The table below lists the volume per atom and bulk modulus of 9 crystals that contain silicon, as calculated with Tersoff in LAMMPS. It should be kept in mind that the mean atomic mass is determined by the formula, not by the calculations.

| crystal | volume per atom (Å³) | bulk modulus (GPa) | mean atomic mass (u) |
|---|---|---|---|
| SiC (I-4m2) | 10.7 | 201.0 | 20.05 |
| Si3C (Imm2) | 14.5 | 144.8 | 24.07 |
| Si7C (P-43m) | 17.0 | 122.1 | 26.08 |
| Si13Ge (R3m) | 20.2 | 96.1 | 31.27 |
| Si11Ge (Cm) | 20.2 | 95.8 | 31.80 |
| Si11Ge (Pmm2) | 20.2 | 95.8 | 31.80 |
| SiGe (Pmna) | 21.3 | 86.3 | 50.36 |
| SiGe (P3m1) | 21.3 | 86.2 | 50.36 |
| SiGe11 (Cm) | 22.4 | 77.5 | 68.92 |

The bulk modulus is highest for SiC, at 201.0 GPa, and lowest for SiGe11, at 77.5 GPa. A higher bulk modulus is, for the most part, accompanied by a lower mean atomic mass. A mean bulk modulus of 156.0 GPa is found for the 3 crystals that contain carbon, as against 89.6 GPa for the rest of the table.